Calculated density, maximum zone-centre phonon frequency without LO shift and minimum optical phonon frequency for crystals of three elements

For 13 crystals of three elements, the density, maximum zone-centre phonon frequency without LO shift and minimum optical phonon frequency were computed at the SevenNet-0 level with SevenNet. The values are given in the table.

```
crystal                density (g/cm³)  max. phonon at Γ, no LO shift (cm⁻¹)  min. optical phonon at Γ (cm⁻¹)
TiCO4 (Cmmm)                     4.087                                  1004                         −1072.39
Sc6BN7 (C2/m)                    4.198                                   751                          −923.28
SrPtRu (Imma)                   10.666                                   199                          −162.32
BaGe2O5 (P-1)                    5.696                                   734                           −91.34
Mn3ZnGe2 (P6/mmm)                6.967                                   301                           −74.93
TaRuO4 (P2_1/c)                  9.105                                   690                           −55.89
AlInO3 (Imma)                    6.103                                   677                            36.54
MgCu3O4 (P3m1)                   4.909                                   522                            46.86
NiPd2Sn (Pmmn)                  10.466                                   194                            65.82
V4AlSe8 (F-43m)                  5.270                                   315                            67.85
LuHgSn (half-Heusler)           10.234                                   121                            95.27
SrZrC4 (C2/m)                    4.402                                  1669                           101.87
TiTaMo (I4mm)                   10.733                                   200                           105.86
```

Among these crystals, the density was highest for TiTaMo, with 10.733 g/cm³, and lowest for TiCO4, with 4.087 g/cm³. The density tended to fall as the maximum zone-centre phonon frequency without LO shift rose. Against this tendency, the maximum zone-centre phonon frequency without LO shift of TaRuO4 (690 cm⁻¹) exceeded that of V4AlSe8 (315 cm⁻¹), while the density of TaRuO4, at 9.105 g/cm³, was higher than that of V4AlSe8, at 5.270 g/cm³. Despite a similar maximum zone-centre phonon frequency without LO shift, 690 cm⁻¹ for TaRuO4 and 677 cm⁻¹ for AlInO3, their density differed markedly, at 9.105 g/cm³ and 6.103 g/cm³.

Where a negative frequency appeared in the table, it represented an imaginary mode, and the corresponding structure was therefore taken as not stable in this form.